The table below gives calculated volume per atom, formation energy and net spin moment per atom for 16 crystals of space group Fm-3m, obtained with PBE+U as implemented in VASP. Unlike the other columns, the mean atomic mass comes straight from the composition and involves no calculation of the crystal.

\begin{tabular}{lrrrr}
\hline
crystal & mean atomic mass (u) & volume per atom (Å³) & formation energy (eV/atom) & net moment per atom (μB) \\
\hline
Na2LiCrF6 & 21.9 & 12.1 & -3.07 & 0.300 \\
K2NaCrF6 & 26.7 & 15.0 & -3.14 & 0.300 \\
V3SnO4F6 & 32.1 & 10.1 & -2.52 & 0.231 \\
Rb2LiNiF6 & 35.1 & 14.2 & -2.67 & 0.000 \\
Rb2NaNiF6 & 36.7 & 15.5 & -2.67 & 0.300 \\
Mn6CdO8 & 38.0 & 15.1 & -1.68 & 1.734 \\
Ba2VRhO6 & 52.5 & 12.8 & -2.47 & 0.000 \\
Ba2CoMoO6 & 52.6 & 13.6 & -2.53 & 0.000 \\
Gd2Fe21B6 & 53.5 & 11.1 & -0.14 & 0.990 \\
Rb2GdAgCl6 & 64.9 & 31.6 & -2.20 & 0.700 \\
Eu6Al16Pd7 & 72.0 & 19.2 & -0.60 & 1.523 \\
Cs2RbGdCl6 & 72.1 & 39.4 & -2.53 & 0.700 \\
Cs2GdAgCl6 & 74.4 & 32.4 & -2.24 & 0.700 \\
Eu3Pd20Si6 & 94.9 & 16.6 & -0.70 & 0.724 \\
Gd6AlCd22 & 118.7 & 23.9 & -0.20 & 1.548 \\
Gd6Fe7Pt16 & 153.6 & 17.5 & -0.67 & 1.000 \\
\hline
\end{tabular}

Sorting the table by formation energy shows that the net spin moment per atom is mostly larger where the formation energy is higher, though not in every case. One counter-example is Ba2VRhO6, whose formation energy of -2.47 eV/atom is higher than the -3.07 eV/atom of Na2LiCrF6. Even so, its net spin moment per atom is smaller, at 0.000 μB compared with 0.300 μB.